**Computed minimum direct gap, electron affinity and ionisation energy for films with (11-20) faces**

For 18 films with (11-20) faces, the table gives the minimum direct gap, electron affinity and ionisation energy. These are calculated values, obtained with rev-vdW-DF2 in CP2K 2026.2. We took the structures as relaxed with PBE and did not relax them again.

| crystal | crystal structure | film | minimum direct gap (eV) | electron affinity (eV) | ionisation energy (eV) |
|---|---|---|---|---|---|
| AlBN2(11-20) | R3m | 5.7 Å | 2.480 | 3.034 | 5.39 |
| SiGe2Sn(11-20) | P3m1 | 6.2 Å, H-capped | 2.131 | 3.427 | 5.19 |
| Zn3Cd2S5(11-20) | R3m | 6.0 Å | 2.058 | 4.205 | 6.26 |
| Ga4InAs2P3(11-20) | R3m | 4.0 Å | 1.885 | 3.726 | 5.45 |
| SiGe(11-20) | P3m1 | 6.0 Å, H-capped | 1.611 | 3.302 | 4.91 |
| Zn4CdSe5(11-20) | R3m | 8.2 Å | 1.582 | 4.273 | 5.86 |
| ZnHgS2(11-20) | P3m1 | 8.0 Å | 1.420 | 4.665 | 6.08 |
| Ge5Sn(11-20) | P3m1 | 6.3 Å, H-capped | 1.258 | 3.886 | 4.82 |
| InBP2(11-20) | R3m | 3.7 Å | 1.250 | 4.347 | 5.57 |
| CaGa2As2(11-20) | R-3m | 4.0 Å | 1.022 | 3.257 | 4.23 |
| In5As3P2(11-20) | R3m | 8.6 Å | 0.876 | 4.287 | 5.16 |
| SnGeSiC(11-20) | P3m1 | 3.7 Å | 0.697 | 3.927 | 4.61 |
| Al2Ga2Sb3As(11-20) | R3m | 10.8 Å | 0.654 | 4.153 | 4.78 |
| VAlC2(11-20) | P3m1 | 6.8 Å | 0.566 | 4.199 | 4.55 |
| TaSiC2(11-20) | R3m | 6.4 Å | 0.418 | 4.301 | 4.51 |
| SrIn2P2(11-20) | P6_3/mmc | 8.3 Å | 0.404 | 3.495 | 3.84 |
| Cd3TeS2(11-20) | P-3m1 | 8.0 Å | 0.292 | 4.869 | 5.16 |
| ScAl2InN4(11-20) | R-3m | 6.2 Å | 0.206 | 4.644 | 4.81 |

The minimum direct gap is largest for AlBN2(11-20), with 2.480 eV, and smallest for ScAl2InN4(11-20), with 0.206 eV. The minimum direct gap and the ionisation energy tend to move in the same direction here, so crystals with a larger minimum direct gap generally have a higher ionisation energy.

Compare CaGa2As2(11-20) and Cd3TeS2(11-20). The minimum direct gap is larger for CaGa2As2(11-20) (1.022 eV against 0.292 eV), but the ionisation energy of CaGa2As2(11-20) is lower (4.23 eV against 5.16 eV), contrary to the trend. Averaged over the 3 crystals that contain carbon, the minimum direct gap is 0.560 eV. For the rest of the table it is 1.275 eV.